Crystals that contain bromine: formation energy and elastic constant C33

Calculated values, SevenNet-l3i5+D3(BJ) in SevenNet: formation energy and elastic constant C33 for 14 crystals that contain bromine, one row per crystal.

| crystal | structure | formation energy (eV/atom) | C33 (GPa) |
|---|---|---|---|
| Zn2PBr | P3m1 | -0.421 | 54.6 |
| Na2InH4BrO4 | P4/nmm | -1.380 | 45.2 |
| CsKSI3Br3 | R3m | -1.008 | 18.9 |
| K2CdBr2F2 | P4/mmm | -2.109 | 23.2 |
| Li3AgBr4 | R-3m | -1.422 | 59.7 |
| RbLiBrCl | R3m | -1.873 | 48.7 |
| Cs2SnI4Br2 | I4/mmm | -1.324 | 15.4 |
| GePbBr6 | P312 | -0.841 | 21.6 |
| PBr3 | P6_3 | -0.575 | 10.5 |
| Ca2I3Br | P3m1 | -2.021 | 17.7 |
| Pb2I3Br | P3m1 | -0.969 | 15.9 |
| Mg2PBr | R3m | -0.825 | 61.5 |
| Cs2SI3Br3 | R3m | -1.045 | 16.4 |
| TiPbBr6 | P312 | -1.272 | 21.7 |

The elastic constant C33 of Mg2PBr, 61.5 GPa, is the highest elastic constant C33 here, while that of PBr3, 10.5 GPa, is the lowest elastic constant C33. There is no clear trend linking the elastic constant C33 to the formation energy across these rows. Mean elastic constant C33: 16.9 GPa over the 5 crystals that contain iodine, 38.5 GPa over all others.